## Crystals of space group P6_3/mmc: density and mean nearest-neighbour distance

The table lists the density and mean nearest-neighbour distance of 9 crystals of space group P6_3/mmc, calculated with r2SCAN+rVV10 in VASP. Unlike the other columns, the mean atomic mass follows directly from the formula.

| crystal | density (g/cm³) | mean nearest-neighbour distance (Å) | mean atomic mass (u) |
|---|---|---|---|
| TiSe2 | 5.1 | 2.57 | 68.6 |
| SnS2 | 4.5 | 2.61 | 60.9 |
| Se2C | 5.7 | 2.30 | 56.7 |
| NbS2 | 4.4 | 2.47 | 52.3 |
| Na3Bi | 3.8 | 3.15 | 69.5 |
| LiS | 2.0 | 2.36 | 19.5 |
| Na3P | 1.8 | 2.85 | 25.0 |
| CuO | 5.4 | 1.84 | 39.8 |
| YN | 5.0 | 2.32 | 51.5 |

A larger mean nearest-neighbour distance tends to go with a lower density. Compare SnS2 with LiS: SnS2 has the larger mean nearest-neighbour distance (2.61 Å versus 2.36 Å) but the higher density (4.5 g/cm³ versus 2.0 g/cm³). LiS and YN have nearly the same mean nearest-neighbour distance (2.36 Å and 2.32 Å) but clearly different densities (2.0 g/cm³ and 5.0 g/cm³).